The band gap and ionisation energy of 12 films with (11-20) faces were calculated with r2SCAN in the unnamed plane-wave code and are gathered in the table that follows.

```json
[
  {"crystal": "Y3In2N5(11-20)", "crystal structure": "R-3m", "film": "5.2 Å", "band gap (eV)": 0.289, "ionisation energy (eV)": 3.479},
  {"crystal": "BaMg2As2(11-20)", "crystal structure": "P-3m1", "film": "11.2 Å", "band gap (eV)": 1.426, "ionisation energy (eV)": 4.079},
  {"crystal": "CsCd4P3(11-20)", "crystal structure": "R-3m", "film": "6.5 Å", "band gap (eV)": 0.540, "ionisation energy (eV)": 4.206},
  {"crystal": "SnPbSe2(11-20)", "crystal structure": "R-3m", "film": "4.3 Å", "band gap (eV)": 1.523, "ionisation energy (eV)": 4.827},
  {"crystal": "CoAgO2(11-20)", "crystal structure": "R-3m", "film": "4.3 Å", "band gap (eV)": 0.189, "ionisation energy (eV)": 4.833},
  {"crystal": "AlBSb2(11-20)", "crystal structure": "R3m", "film": "8.1 Å", "band gap (eV)": 0.585, "ionisation energy (eV)": 4.937},
  {"crystal": "InB3Sb2P2(11-20)", "crystal structure": "R3m", "film": "7.4 Å", "band gap (eV)": 0.757, "ionisation energy (eV)": 5.111},
  {"crystal": "MgHgTe2(11-20)", "crystal structure": "R3m", "film": "9.2 Å", "band gap (eV)": 1.649, "ionisation energy (eV)": 5.611},
  {"crystal": "GaInP2(11-20)", "crystal structure": "P3m1", "film": "8.0 Å", "band gap (eV)": 1.962, "ionisation energy (eV)": 5.644},
  {"crystal": "Zn2Cd3Te3S2(11-20)", "crystal structure": "R3m", "film": "8.5 Å", "band gap (eV)": 1.959, "ionisation energy (eV)": 5.702},
  {"crystal": "Zn2Cd3Se2S3(11-20)", "crystal structure": "R3m", "film": "4.0 Å", "band gap (eV)": 2.617, "ionisation energy (eV)": 6.177},
  {"crystal": "NaNbO3(11-20)", "crystal structure": "R3c", "film": "11.0 Å", "band gap (eV)": 3.046, "ionisation energy (eV)": 6.787}
]
```

On the whole, the ionisation energy follows the band gap. Where the band gap is larger, the ionisation energy is usually higher too. Not every pair follows it, however. For BaMg2As2(11-20) the band gap is 1.426 eV and for CoAgO2(11-20) it is 0.189 eV, so BaMg2As2(11-20) has the larger band gap, but its ionisation energy of 4.079 eV is lower than the 4.833 eV found for CoAgO2(11-20).

The same pattern is broken again by SnPbSe2(11-20) and AlBSb2(11-20). Here SnPbSe2(11-20) shows the larger band gap (1.523 eV, while AlBSb2(11-20) has 0.585 eV), and still the ionisation energy of SnPbSe2(11-20), 4.827 eV, is lower than the 4.937 eV of AlBSb2(11-20). No crystal here exceeds NaNbO3(11-20) in ionisation energy, and none falls below Y3In2N5(11-20), whose value of 3.479 eV compares with 6.787 eV for NaNbO3(11-20).